## Mean nearest-neighbour distance and surface energy of films that contain carbon

Listed below are 13 films that contain carbon with their mean nearest-neighbour distance and surface energy, all calculated with PET-MAD-S 1.6 using UPET 0.3.1.

\begin{tabular}{lrrrr}
\hline
crystal & crystal structure & film & mean nearest-neighbour distance (Å) & surface energy (J/m²) \\
\hline
Ba2Li2CS(11-20) & P-6m2 & 8.3 Å & 2.4150 & 0.476 \\
GeSnC2(11-20) & R3m & 5.1 Å & 1.7398 & 0.792 \\
ZrSiC2(11-20) & R3m & 9.9 Å & 1.9323 & 1.190 \\
Hf3CN2(010) & Immm & 9.1 Å & 2.2037 & 1.619 \\
Nb2CN(11-20) & P3m1 & 9.9 Å & 2.0374 & 1.768 \\
HfSiC2(11-20) & R3m & 5.0 Å & 1.9115 & 1.874 \\
Hf2TaNbC4(110) & P4/mmm & 4.6 Å & 2.1941 & 1.887 \\
Zr2CS(11-20) & P6\_3/mmc & 5.1 Å & 2.3315 & 2.329 \\
Ti4CN(100) & Cmmm & 7.1 Å & 2.0571 & 2.693 \\
Hf2Ti2CN3(11-20) & R-3m & 6.3 Å & 2.0674 & 3.159 \\
WMoC(100) & Pca2\_1 & 12.1 Å & 2.0774 & 3.307 \\
Zr4TiC5(100) & C2/m & 9.5 Å & 2.1679 & 3.863 \\
HfTa2C3(001) & Immm & 4.8 Å & 2.2076 & 4.095 \\
\hline
\end{tabular}

- The mean nearest-neighbour distance and the surface energy appear unrelated across these crystals.
- Averaged over the 3 crystals that contain titanium, the surface energy is 3.238 J/m². The remaining crystals average 1.934 J/m².
- The highest surface energy in the table belongs to HfTa2C3(001), at 4.095 J/m², and the lowest to Ba2Li2CS(11-20), at 0.476 J/m².